The table below lists the volume per atom and density of 12 crystals with the hcp structure, all calculated with revPBE in VASP.

| crystal | volume per atom (Å³) | density (g/cm³) |
|---|---|---|
| Ir | 14.72 | 21.68 |
| Pt | 15.94 | 20.32 |
| Mo | 16.31 | 9.77 |
| Ag | 18.46 | 9.70 |
| Ga | 19.62 | 5.90 |
| Se | 22.83 | 5.74 |
| Zr | 23.80 | 6.37 |
| Sc | 25.37 | 2.94 |
| In | 28.59 | 6.67 |
| Te | 32.21 | 6.58 |
| Y | 33.75 | 4.37 |
| La | 39.40 | 5.85 |

The volume per atom ranges from 14.72 Å³ for Ir up to 39.40 Å³ for La. The density runs against the volume per atom here. In most pairs of crystals, the one with the larger volume per atom has the lower density. Not every pair follows this pattern. Compare Te and Se: Te has the larger volume per atom, 32.21 Å³ to 22.83 Å³, and still its density, 6.58 g/cm³, is higher than the 5.74 g/cm³ of Se. The higher density of Te compared with Se comes from its heavier atoms, with a mean atomic mass of 128 u against 79 u. This is enough to overcome the larger volume per atom of Te, because density is simply mass per atom divided by volume per atom.